### A table of mean nearest-neighbour distance and density for crystals that contain bismuth

For 14 crystals that contain bismuth, the mean nearest-neighbour distance and density given below were computed with VASP 6.6.1 at the r2SCAN level. Unlike the other columns, the mean atomic mass needs no calculation. The formula gives it.

| crystal | structure | mean atomic mass (u) | mean nearest-neighbour distance (Å) | density (g/cm³) |
|---|---|---|---|---|
| Pt2BiN3 | P2_1 | 106.9 | 1.80 | 11.5 |
| Ca2NbBiO6 | Amm2 | 47.8 | 2.00 | 3.8 |
| Li2NbBiO6 | P4/m | 41.2 | 2.07 | 5.7 |
| AlPb2BiO6 | Fm-3m | 74.6 | 2.11 | 9.7 |
| BaTa2Bi2O9 | I4/mmm | 75.8 | 2.12 | 9.2 |
| LuBi2ClO4 | P4/mmm | 86.5 | 2.38 | 8.7 |
| Al2BiP | P3m1 | 73.5 | 2.49 | 4.7 |
| SrNi2BiP | I4mm | 89.0 | 2.50 | 7.3 |
| AlGa3Bi3P | Pmm2 | 111.8 | 2.62 | 6.5 |
| In3BiP2 | I-4m2 | 102.6 | 2.64 | 5.8 |
| BiTeF | P6_3mc | 118.5 | 2.70 | 7.1 |
| NaBiSe2 | P4/mmm | 97.5 | 2.88 | 6.3 |
| Zr5Bi4 | P6_3/mcm | 143.6 | 2.99 | 10.0 |
| NaBi3 | Cu3Au type | 162.5 | 3.49 | 9.0 |

- For NaBi3 the mean nearest-neighbour distance is 3.49 Å. No crystal in the table goes above that. For Pt2BiN3 it is 1.80 Å, and none goes below.
- Now compare mean atomic mass and mean nearest-neighbour distance. Crystals with a higher mean atomic mass mostly have a larger mean nearest-neighbour distance as well. This is a tendency, not a strict rule.
- The trend does not hold for every pair. Compare Pt2BiN3 with Al2BiP. The mean atomic mass of Pt2BiN3 is 106.9 u, that of Al2BiP is 73.5 u. But the mean nearest-neighbour distance of Pt2BiN3 is smaller, at 1.80 Å against 2.49 Å.